# Results for point defects in crystals that contain tin: maximum atomic spin moment and maximum gap near the Fermi level

This memo reports the maximum atomic spin moment and maximum gap near the Fermi level of 7 point defects in crystals that contain tin. All values were calculated with LDA using GPAW 26.7.0. Structural relaxation was carried out in advance with PBEsol, not with the method used for the values reported here.

```
crystal	crystal structure	defect	max. spin moment of an atom (μB)	max. gap near the Fermi level (eV)
GeSn3O8	Pmmm	Sn vacancy (site 3 of 3), cell of 23 atoms	0.31	0.754
Ga4SiSnO10	Amm2	10% N	0.28	1.129
GeSnO4	Cmmm	Ge vacancy, cell of 23 atoms	0.34	1.158
Mg3ZnSn2O8	R-3m	Al-doped, cell of 28 atoms	0.09	1.547
SnC3O8	C2	Ga-doped, cell of 24 atoms	0.22	1.819
Si3Ge2SnN8	C2	In-doped, cell of 28 atoms	0.08	1.934
HfSnO4	Cmmm	Hf vacancy, cell of 23 atoms	0.43	2.536
```

Of the crystals in the table, the Hf vacancy in HfSnO4 has the largest maximum atomic spin moment, at 0.43 μB, and In-doped Si3Ge2SnN8 has the smallest, at 0.08 μB. The maximum atomic spin moment and the maximum gap near the Fermi level of these crystals do not appear to be related in any clear way.